The effective electron mass and minimum direct gap of crystals that contain germanium

Calculations with vdW-DF-cx in SIESTA supplied the effective electron mass and minimum direct gap for the 10 crystals that contain germanium listed here. The crystal structures used here had previously been relaxed with PBE. The mean atomic mass in the table is not a result of the calculations. It follows directly from the chemical formula.

| crystal | structure | electron mass (mₑ) | minimum direct gap (eV) | mean atomic mass (u) |
|---|---|---|---|---|
| CsRbGe2Br6 | P4/mmm | 0.1 | 0.7 | 84 |
| Si2GeN4 | Pm | 0.5 | 3.5 | 26 |
| SiGe5N8 | I-4 | 0.2 | 2.0 | 36 |
| Y2SiGeO7 | Cm | 0.5 | 4.4 | 36 |
| SiGeO4 | C2 | 1.0 | 4.2 | 27 |
| Mg2SiGeO6 | Cm | 0.4 | 3.1 | 25 |
| Ge3SnO8 | Immm | 0.2 | 0.6 | 39 |
| Zr3Ge3N8 | R-3m | 0.5 | 1.4 | 43 |
| SiGe2SnO8 | Cmm2 | 0.2 | 1.2 | 35 |
| HfGe3O8 | Immm | 0.2 | 1.1 | 44 |

Crystals with a larger effective electron mass tend, on the whole, to have a larger minimum direct gap as well. One departure from the rule concerns Zr3Ge3N8 and Mg2SiGeO6. Although Zr3Ge3N8 has the larger effective electron mass (0.5 mₑ, compared with 0.4 mₑ), its minimum direct gap of 1.4 eV is smaller than the 3.1 eV of Mg2SiGeO6. A mean minimum direct gap of 3.1 eV is found for the 6 entries that contain silicon, compared with 0.9 eV for the rest.